Table of density of states near the Fermi level and mean nearest-neighbour distance: crystals that contain silicon

r2SCAN calculations in VASP gave the density of states near the Fermi level and mean nearest-neighbour distance listed here for 8 crystals that contain silicon. No calculation is needed for the mean atomic mass: the formula gives it.

| crystal | mean atomic mass (u) | DOS within 0.2 eV of the Fermi level (states/eV per atom) | mean nearest-neighbour distance (Å) |
|---|---|---|---|
| HfTiTa2Si4 (Pmm2) | 87.57 | 0.44 | 2.673 |
| In2Ag2Au3Si3 (Pm) | 112.05 | 0.32 | 2.622 |
| NbCoSi (P-62m) | 59.97 | 0.75 | 2.434 |
| TaSi (Pnma) | 104.52 | 0.47 | 2.496 |
| CuSiP2 (I-42d) | 38.39 | 0.54 | 2.256 |
| PdSiGe (P4/nmm) | 69.05 | 0.56 | 2.544 |
| NiPtSi4 (R-3m) | 61.02 | 0.31 | 2.364 |
| SiSb (P6/mmm) | 74.92 | 0.46 | 2.796 |

At the extremes of mean nearest-neighbour distance stand SiSb with 2.796 Å and CuSiP2 with 2.256 Å. Crystals with a higher mean atomic mass mostly have a larger mean nearest-neighbour distance as well. Compare In2Ag2Au3Si3 and SiSb: the mean atomic mass is 112.05 u against 74.92 u, so higher for In2Ag2Au3Si3, but the mean nearest-neighbour distance of In2Ag2Au3Si3, 2.622 Å, is smaller than the 2.796 Å of SiSb.